Table of lattice parameter a, maximum atomic spin moment and minimum optical phonon frequency for crystals with the half-Heusler structure

I ran PBEsol calculations in VASP for 9 crystals with the half-Heusler structure. The table gives their lattice parameter a, maximum atomic spin moment and minimum optical phonon frequency.

| crystal | a (Å) | max. spin moment of an atom (μB) | min. optical phonon at Γ (cm⁻¹) |
|---|---|---|---|
| GdPtBi | 6.69 | 6.81 | 110.9 |
| GdPtSb | 6.57 | 6.81 | 122.8 |
| TiCuPt | 5.75 | 0.54 | 130.8 |
| HfTiSi | 6.22 | 1.31 | 141.9 |
| HoNiSb | 6.27 | 3.65 | 152.1 |
| MnPtSb | 6.14 | 3.79 | 169.2 |
| VWSi | 5.85 | 0.95 | 216.7 |
| MnCoS | 5.35 | 3.30 | 220.4 |
| CoNiSi | 5.29 | 0.98 | 241.9 |

Minimum optical phonon frequency and lattice parameter a mostly move in opposite directions. Where the minimum optical phonon frequency is higher, the lattice parameter a is usually smaller. HoNiSb is one case that doesn't fit. Its minimum optical phonon frequency of 152.1 cm⁻¹ is higher than the 130.8 cm⁻¹ of TiCuPt. Its lattice parameter a of 6.27 Å is larger than the 5.75 Å of TiCuPt. The mean minimum optical phonon frequency is 133.4 cm⁻¹ for the 4 crystals that contain platinum. It is 194.6 cm⁻¹ for all others. The highest minimum optical phonon frequency belongs to CoNiSi, with 241.9 cm⁻¹. The lowest belongs to GdPtBi, with 110.9 cm⁻¹.